### Crystals of space group P4/mmm: maximum zone-centre phonon frequency without LO shift, mean nearest-neighbour distance and formation energy

We calculated maximum zone-centre phonon frequency without LO shift, mean nearest-neighbour distance and formation energy for 10 crystals of space group P4/mmm with MACE-MPA-0, using MACE 0.3.16, and put the results in the table below. The mean atomic mass is fixed by the formula alone and isn't an output of the calculations.

```
crystal    max. phonon at Γ, no LO shift (cm⁻¹)  mean nearest-neighbour distance (Å)  formation energy (eV/atom)  mean atomic mass (u)
LaTaPb2O6                                   796                                2.265                     -2.1551                    83
TiCrC2                                      550                                2.083                     -0.4027                    31
La2TiAlS6                                   398                                2.526                     -1.5053                    55
SrNbSeO2                                    367                                2.340                     -2.1571                    58
CoNiSi4                                     362                                2.326                     -0.4465                    38
NbWMo2                                      258                                2.775                     -0.0946                   117
RuWN2                                       258                                2.127                      0.3419                    78
Mn3Zn4W                                     249                                2.606                      0.1630                    76
Ni6PtSn                                     238                                2.588                     -0.1113                    83
Ta2CoRu                                     155                                2.681                     -0.2213                   130
```

Mean nearest-neighbour distance and maximum zone-centre phonon frequency without LO shift mostly pull in opposite directions in this table. It doesn't hold for La2TiAlS6 compared with RuWN2. Its mean nearest-neighbour distance is larger (2.526 Å against 2.127 Å), yet its maximum zone-centre phonon frequency without LO shift, at 398 cm⁻¹, is higher than that of RuWN2, at 258 cm⁻¹. The range of maximum zone-centre phonon frequency without LO shift runs from 155 cm⁻¹ for Ta2CoRu up to 796 cm⁻¹ for LaTaPb2O6.